## Results for crystals of space group P4mm: minimum optical phonon frequency, elastic constant C13, Young's modulus and elastic constant C11

We calculated the minimum optical phonon frequency, elastic constant C13, Young's modulus and elastic constant C11 of 12 crystals of space group P4mm with PET-MAD-S 1.6, using UPET. The results are collected in the table.

<table>
<tr><th>crystal</th><th>min. optical phonon at Γ (cm⁻¹)</th><th>C13 (GPa)</th><th>Young's modulus (GPa)</th><th>C11 (GPa)</th></tr>
<tr><td>NaSr2SiI</td><td>44.2</td><td>1</td><td>24.20</td><td>52.09</td></tr>
<tr><td>Ca4SnBi</td><td>58.8</td><td>19</td><td>50.79</td><td>53.37</td></tr>
<tr><td>NaSr2SiBr</td><td>46.5</td><td>0</td><td>22.67</td><td>53.48</td></tr>
<tr><td>NaSr2SiCl</td><td>46.6</td><td>2</td><td>26.29</td><td>59.44</td></tr>
<tr><td>Ag4SbAs</td><td>37.4</td><td>61</td><td>21.55</td><td>86.14</td></tr>
<tr><td>BaPd2TeC</td><td>63.4</td><td>55</td><td>64.63</td><td>95.32</td></tr>
<tr><td>Na2Mg2CS</td><td>69.0</td><td>22</td><td>67.80</td><td>120.01</td></tr>
<tr><td>Ba2VBiN4</td><td>38.5</td><td>62</td><td>63.71</td><td>150.94</td></tr>
<tr><td>MgV3Cu3Pd</td><td>112.9</td><td>112</td><td>126.40</td><td>162.25</td></tr>
<tr><td>YVCu2Si4</td><td>133.6</td><td>85</td><td>177.31</td><td>178.77</td></tr>
<tr><td>Nb2Mo2Si7Ge</td><td>104.5</td><td>68</td><td>365.88</td><td>320.11</td></tr>
<tr><td>Ti2TaWN2</td><td>79.5</td><td>166</td><td>216.94</td><td>348.26</td></tr>
</table>

There was a general trend in the table for the Young's modulus to be higher when the minimum optical phonon frequency was higher. NaSr2SiBr and Ba2VBiN4 went against the tendency. The minimum optical phonon frequency was higher for NaSr2SiBr (46.5 cm⁻¹) than for Ba2VBiN4 (38.5 cm⁻¹), while the Young's modulus of NaSr2SiBr (22.67 GPa) was lower than that of Ba2VBiN4 (63.71 GPa).